The density, band gap and formation energy in this table were calculated for 10 crystals of space group Pmm2 that contain nitrogen with PBE+D3(BJ). The calculations were run in VASP.

```
crystal    density (g/cm³)  band gap (eV)  formation energy (eV/atom)
Hf2BrN2Cl              6.9           2.15                     −1.8990
Zr2BrN2Cl              4.4           1.83                     −1.8349
TiSnN2Cl2              4.1           1.38                     −0.8642
Ti2BrN2Cl              3.8           0.58                     −1.5694
ZrTiI2N2               5.3           0.42                     −1.4519
ScB7N8                 2.5           0.00                     −0.7159
Al4As2PN               3.2           0.00                      0.0746
LaVBr2N2               5.0           0.00                     −1.1107
YAl3B4N8               3.2           0.00                     −0.5981
LaBiBr2N2              5.8           0.00                     −0.5162
```

As a rule, though with some exceptions, the crystals with the higher formation energies have the smaller band gaps. For TiSnN2Cl2 (formation energy −0.8642 eV/atom, band gap 1.38 eV) and ZrTiI2N2 (formation energy −1.4519 eV/atom, band gap 0.42 eV), the tendency fails: the higher formation energy belongs to TiSnN2Cl2, yet its band gap is larger.

For Ti2BrN2Cl 0.58 eV, Zr2BrN2Cl 1.83 eV, Hf2BrN2Cl 2.15 eV, where a single element moves down its group, the band gap rises from each crystal to the next. Among the 4 crystals that contain chlorine, the band gap averages 1.48 eV, while the others average 0.07 eV.